### Calculated defect formation energy and maximum atomic spin moment of gallium vacancies in crystals that contain sulfur

Values of defect formation energy and maximum atomic spin moment are given for 6 gallium vacancies in crystals that contain sulfur. All were calculated with PBEsol in GPAW 26.7.0.

```
crystal	crystal structure	defect	defect formation energy (eV)	max. spin moment of an atom (μB)
GaS	–	Ga vacancy, sheet, cell of 35 atoms	1.74	0.139
Ga2SeS	–	Ga vacancy (next to 1 Ga and 3 Se), sheet, cell of 35 atoms	2.27	0.135
Ga2SeS2	I4_1md	Ga vacancy, cell of 39 atoms	3.33	0.231
MnGa2S4	I-4	Ga vacancy (site 2 of 2), cell of 34 atoms	3.67	4.061
CsGaS2	C2/c	Ga vacancy, cell of 31 atoms	4.07	0.244
Ga2CS	R3m	Ga vacancy (3-fold site), cell of 27 atoms	5.14	0.247
```

Across the table, the maximum atomic spin moment ranges from 0.135 μB for the Ga vacancy in Ga2SeS to 4.061 μB for the Ga vacancy in MnGa2S4. The table shows a tendency for the defect formation energy to be higher in crystals whose maximum atomic spin moment is larger. Against the trend, the Ga vacancy in GaS, although its maximum atomic spin moment (0.139 μB) is larger than that of the Ga vacancy in Ga2SeS (0.135 μB), has a defect formation energy of 1.74 eV, which is lower than the 2.27 eV of the Ga vacancy in Ga2SeS.